# Results for crystals of space group Pm that contain nickel: transverse speed of sound and longitudinal speed of sound

This table holds the transverse speed of sound and longitudinal speed of sound of 10 crystals of space group Pm that contain nickel. All values were computed in LAMMPS 22 Jul 2025 at the EAM level.

| crystal | transverse speed of sound (km/s) | longitudinal speed of sound (km/s) |
|---|---|---|
| Co2Ni8PdPt | 2.5 | 5.067 |
| Co3Ni3Pd2 | 2.4 | 4.932 |
| Fe4CoNi4Pt | 2.3 | 4.682 |
| Fe3Ni5 | 2.6 | 5.176 |
| Fe3Co3Ni3PdPt2 | 2.0 | 4.497 |
| Fe3Co2Ni6Pd | 2.5 | 5.069 |
| Fe2Ni3Pd3 | 2.1 | 4.572 |
| Fe5Ni4Pt3 | 1.9 | 4.305 |
| FeCoNiPt | 2.0 | 4.340 |
| Fe2Ni8PdPt | 2.4 | 4.918 |

The longitudinal speed of sound is highest for Fe3Ni5 (5.176 km/s) and lowest for Fe5Ni4Pt3 (4.305 km/s). On the whole, the transverse speed of sound rises with the longitudinal speed of sound: where the longitudinal speed of sound is higher, the transverse speed of sound tends to be higher too. Taking only the 6 crystals that contain platinum, the mean longitudinal speed of sound comes to 4.635 km/s, against 4.937 km/s for the remaining ones.